# Calculated longitudinal speed of sound and transverse speed of sound for crystals of 5 elements

SevenNet-l3i5 calculations in SevenNet supplied the longitudinal speed of sound and transverse speed of sound of the 10 crystals of 5 elements in the following table.

```
crystal        structure  longitudinal speed of sound (km/s)  transverse speed of sound (km/s)
ZnAg2GeSe2S2        Fmm2                                 3.7                              1.70
Na6Te2ClO8F        Fm-3m                                 4.0                              2.16
MgSc3ZnAlO8          R3m                                 7.9                              4.30
Ga4In2Sb4AsP          Pm                                 3.6                              1.95
V4Co2Ni2SiGe3       Fmm2                                 6.2                              2.29
LaLuYScO6             R3                                 5.8                              3.16
Na2LiGa3Se3S3       P31c                                 3.9                              1.61
BaSrTiSnO6         F-43m                                 6.7                              3.87
MgZnCdCuO4            Pm                                 5.1                              2.22
Al2GaIn5Sb5P3         Pm                                 3.9                              2.03
```

The longitudinal speed of sound ranges from 3.6 km/s for Ga4In2Sb4AsP to 7.9 km/s for MgSc3ZnAlO8. The transverse speed of sound and the longitudinal speed of sound broadly go together: crystals whose transverse speed of sound is higher mostly have a higher longitudinal speed of sound. Ga4In2Sb4AsP and Na2LiGa3Se3S3 do not fit the pattern. With 1.95 km/s, Ga4In2Sb4AsP has a higher transverse speed of sound than Na2LiGa3Se3S3 with 1.61 km/s, yet the longitudinal speed of sound of Ga4In2Sb4AsP (3.6 km/s) is lower than that of Na2LiGa3Se3S3 (3.9 km/s). Dividing the table by whether the crystals contain gallium gives a mean longitudinal speed of sound of 3.8 km/s for the 3 that do and 5.6 km/s for those that do not.